### Data on crystals that contain titanium: refractive index and band gap

This table gives refractive index and band gap for 8 crystals that contain titanium. They were computed in VASP 6.6.1 at the AM05 level. All calculations use crystal structures relaxed previously with r2SCAN. Band gaps from AM05 are usually smaller than measured values.

| crystal | structure | long-wavelength refractive index | band gap (eV) |
|---|---|---|---|
| TiZn2SnO6 | R3 | 2.3 | 2.7 |
| MgTiZnSnO6 | R3 | 2.2 | 2.8 |
| TiSi2GeO8 | C2 | 1.6 | 4.4 |
| SrCaTi2O6 | I-42m | 2.5 | 2.1 |
| TiGeN2O | Cc | 2.2 | 2.6 |
| Zr3TiN4O2 | Amm2 | 2.6 | 1.1 |
| TiSiO4 | F-43m | 1.6 | 4.1 |
| Ti2N2O | Cmc2_1 | 2.5 | 2.1 |

The mean refractive index is 2.4 for the 3 crystals that contain nitrogen and 2.0 for the others. Where the band gap is larger, the refractive index is mostly lower. TiZn2SnO6 and TiGeN2O go against this tendency. The band gap of TiZn2SnO6 is larger (2.7 eV against 2.6 eV), yet its refractive index is higher: 2.3 against 2.2.